# Effective electron masses for crystals that contain oxygen

Calculated effective electron masses of 8 crystals that contain oxygen are given below. Method: r2SCAN. Program: GPAW. Structures: relaxed with PBEsol prior to these calculations. Mean atomic mass: from the formula, not from the calculations.

```
crystal     structure  mean atomic mass (u)  electron mass (mₑ)
ZrTiPb2O6         R3m                    65               1.287
LuGaO3            R3c                    59               0.386
In2O3            R-3c                    56               0.188
LiTaNbAgO6         R3                    48               1.362
LaScO3           P3m1                    46               1.015
SrMoO4         I4_1/a                    41               2.528
CuScO2       P6_3/mmc                    35               0.975
LiScO2       I4_1/amd                    21               0.715
```

SrMoO4 has the largest effective electron mass in the table (2.528 mₑ), In2O3 the smallest (0.188 mₑ). Mean atomic mass and effective electron mass show no clear relation in this table.